Below are 11 crystals that contain lanthanum. The columns give their volume per atom, maximum zone-centre phonon frequency without LO shift and minimum optical phonon frequency. These values come from PET-OMAD-S calculations in UPET. The column for mean atomic mass needs no calculation. It follows directly from the formula.

```
crystal            structure  volume per atom (Å³)  max. phonon at Γ, no LO shift (cm⁻¹)  mean atomic mass (u)  min. optical phonon at Γ (cm⁻¹)
La2WO6                 I-42m                 16.97                                942.97                  62.0                              −96
La2CrO6                I-42m                 16.09                                913.74                  47.3                              −65
LaAlO3      cubic perovskite                 10.92                                650.32                  42.8                              111
LaYO3                  P-6m2                 20.67                                593.62                  55.2                               82
LaSc3InN5               Imm2                 12.80                                582.10                  45.9                              −67
LaAlGe                 P-6m2                 22.93                                340.12                  79.5                               36
LaScSi                I4/mmm                 24.32                                306.39                  70.7                               92
La2CdPtGe2             P-6m2                 23.49                                221.15                 121.8                              −40
LaAgSb2               P4/nmm                 25.47                                151.21                 122.6                               48
LaSc2            cubic Laves                 29.28                                147.97                  76.3                             −135
CaLa2Zr                P-3m1                 32.09                                131.65                 102.3                              −53
```

Knowing the volume per atom does not help to predict the minimum optical phonon frequency for these crystals. Of all crystals here, LaAlO3 has the highest minimum optical phonon frequency. Its value is 111 cm⁻¹. The lowest minimum optical phonon frequency is that of LaSc2, at −135 cm⁻¹.

In the phonon table, imaginary frequencies appear with a minus sign. Where one appears, the structure is not stable in this form.